### Computed band gap and width of the top valence band of crystals of two elements

In this experiment 12 crystals of two elements were calculated with PBEsol in the unnamed plane-wave code, and their band gap and width of the top valence band are set out below.

```
crystal    structure  band gap (eV)  top valence band width (eV)
KF       zinc blende           5.26                          0.2
V2O5          P2_1/m           1.52                          0.3
CdF2        fluorite           2.94                          0.5
KCl        rock salt           5.10                          0.5
KBr        rock salt           4.34                          0.6
FeP2            Pnnm           0.41                          0.8
Nb2O5           C2/m           2.17                          1.0
Na2S           P-3m1           1.30                          1.6
TlCl       NiAs type           1.77                          1.7
TlBr       CsCl type           1.59                          2.2
AgI        rock salt           0.38                          2.8
TeO2        fluorite           0.73                          3.4
```

The width of the top valence band and the band gap broadly run against each other: crystals whose width of the top valence band is larger mostly have a smaller band gap. An exception is TlBr: its width of the top valence band is larger than that of FeP2 (2.2 eV against 0.8 eV), yet its band gap is larger (1.59 eV against 0.41 eV). Another exception is found for KBr and V2O5. The width of the top valence band of KBr (0.6 eV) is larger than that of V2O5 (0.3 eV), whereas the band gap of KBr, at 4.34 eV, is larger than the 1.52 eV obtained for V2O5.